The following table contains the minimum direct gaps of 8 crystals of space group I-4m2 that contain sulfur. These values were obtained by calculation with SCAN, run in VASP. Before these calculations, the structures had been relaxed using PBEsol. The mean atomic mass given in the table was not a result of the calculations but followed from the chemical formula.

| crystal | mean atomic mass (u) | minimum direct gap (eV) |
|---|---|---|
| Pb5SeS4 | 124.3 | 0.74 |
| Cd5SeS4 | 76.9 | 1.34 |
| Zn5TeSe2S2 | 67.7 | 1.62 |
| In2CuPS2 | 64.7 | 0.20 |
| Zn7Se2S5 | 55.4 | 2.33 |
| Zn5SeS4 | 53.4 | 2.46 |
| LiZnAgS2 | 48.9 | 1.37 |
| Mg7Se2S5 | 34.9 | 3.61 |

On the whole, where the minimum direct gap was larger, the mean atomic mass was lower. One exception was Cd5SeS4, whose minimum direct gap of 1.34 eV was larger than the 0.20 eV of In2CuPS2, while its mean atomic mass, 76.9 u, was higher than that of In2CuPS2, 64.7 u. Zn7Se2S5 and LiZnAgS2 formed another exception. Even though Zn7Se2S5 showed a larger minimum direct gap than LiZnAgS2 (2.33 eV and 1.37 eV), the mean atomic mass calculated for Zn7Se2S5, 55.4 u, was higher than the 48.9 u calculated for LiZnAgS2. The minimum direct gap ranged from 0.20 eV for In2CuPS2 to 3.61 eV for Mg7Se2S5.